The table lists the density, formation energy and mean nearest-neighbour distance of 12 crystals that contain vanadium, calculated with PW91 in VASP. The mean atomic mass follows from the formula alone and does not come from the calculations.

```
crystal     structure  mean atomic mass (u)  density (g/cm³)  formation energy (eV/atom)  mean nearest-neighbour distance (Å)
VSnPbC           P3m1                 97.22            7.558                      0.7534                                2.236
VRh3       Cu3Au type                 89.92           10.847                     −0.3806                                2.690
VW2Si5Ge         I4mm                 70.19            8.448                     −0.2662                                2.599
ScVSbP         P6_3mc                 62.16            5.505                     −0.8138                                2.525
V3Co            Pm-3n                 52.94            7.003                     −0.2089                                2.393
V3Si            Pm-3n                 45.23            5.770                     −0.4473                                2.422
LaVO4        I4_1/amd                 42.31            4.541                     −3.1419                                1.857
V6PN2            P312                 40.52            5.632                     −0.6914                                2.038
Ti2VSi5Ge        I4mm                 39.97            4.662                     −0.2888                                2.630
LaYV2O8         I-4m2                 38.14            4.357                     −3.1210                                1.842
YVO4         I4_1/amd                 33.97            4.144                     −3.1307                                1.825
VMnCr4O8        F-43m                 31.56            4.864                     −1.8580                                1.989
```

Of all crystals listed, VSnPbC has the highest formation energy (0.7534 eV/atom), while LaVO4 has the lowest formation energy (−3.1419 eV/atom). In most cases, the crystals with the higher density also have the higher formation energy. VRh3 and V3Co run against this tendency. VRh3 has the higher density of the two (10.847 g/cm³ against 7.003 g/cm³), yet its formation energy is lower (−0.3806 eV/atom against −0.2089 eV/atom). Separating the 4 crystals that contain oxygen from the rest gives mean formation energy values of −2.8129 eV/atom and −0.2929 eV/atom, respectively.